The table gives the density of states near the Fermi level, lattice parameter a and Fermi velocity calculated for 13 crystals with the Heusler structure that contain palladium. The calculations were performed with SIESTA 5.4.2 at the PBEsol level.

| crystal | DOS within 0.2 eV of the Fermi level (states/eV per atom) | a (Å) | mean Fermi velocity (×10⁵ m/s) |
|---|---|---|---|
| ZrAlPd2 | 0.665 | 6.3883 | 4.292 |
| TiPd2Sn | 0.606 | 6.3941 | 3.374 |
| HfAlPd2 | 0.580 | 6.3549 | 4.693 |
| YInPd2 | 0.504 | 6.7044 | 6.650 |
| TiZn2Pd | 0.495 | 6.0603 | 3.193 |
| ScGaPd2 | 0.483 | 6.3049 | 6.338 |
| ScAlPd2 | 0.477 | 6.3092 | 6.367 |
| MnGaPd2 | 0.476 | 6.1157 | 6.558 |
| LiPd2Sn | 0.392 | 6.2789 | 8.779 |
| Ag2PdSn | 0.342 | 6.5382 | 9.495 |
| LiIn2Pd | 0.266 | 6.5461 | 10.461 |
| LiGa2Pd | 0.236 | 6.1169 | 10.540 |
| LiAl2Pd | 0.222 | 6.0752 | 10.842 |

A tendency for the Fermi velocity to be lower in crystals whose density of states near the Fermi level is higher can be seen in the table. Contrary to this tendency, ZrAlPd2 has a higher density of states near the Fermi level than TiZn2Pd (0.665 states/eV per atom against 0.495 states/eV per atom), while its Fermi velocity is higher (4.292 ×10⁵ m/s against 3.193 ×10⁵ m/s). The 4 crystals that contain lithium have a mean density of states near the Fermi level of 0.279 states/eV per atom, compared with 0.514 states/eV per atom for the others.